**Calculated mean nearest-neighbour distance, elastic constant C33 and elastic constant C12 of crystals of space group P4/nmm**

Calculations with MACE-MPA-0 in MACE 0.3.16 give the mean nearest-neighbour distance, elastic constant C33 and elastic constant C12 for the 9 crystals of space group P4/nmm in the table below.

```
crystal   mean nearest-neighbour distance (Å)  C33 (GPa)  C12 (GPa)
TaNb                                    2.873      240.0      149.8
NaSnP                                   2.792       71.4       46.5
ZrPtGe2                                 2.727      171.2      123.6
ZrCoGe2                                 2.573      176.1       86.6
LaCoPS                                  2.557      174.6       39.9
FeAgAs                                  2.452      172.8       77.5
LiGdSO                                  2.345      104.9       31.1
HfTiC2                                  2.184      545.0      132.8
NbCr2WN2                                2.066      401.1      252.6
```

The elastic constant C33 ranges from 71.4 GPa for NaSnP up to 545.0 GPa for HfTiC2. If we compare two crystals, the one with the higher elastic constant C12 will in most cases also have the higher elastic constant C33. ZrPtGe2 and LaCoPS go against the tendency. Although the elastic constant C12 of ZrPtGe2 is higher (123.6 GPa versus 39.9 GPa), its elastic constant C33 is lower than that of LaCoPS (171.2 GPa versus 174.6 GPa).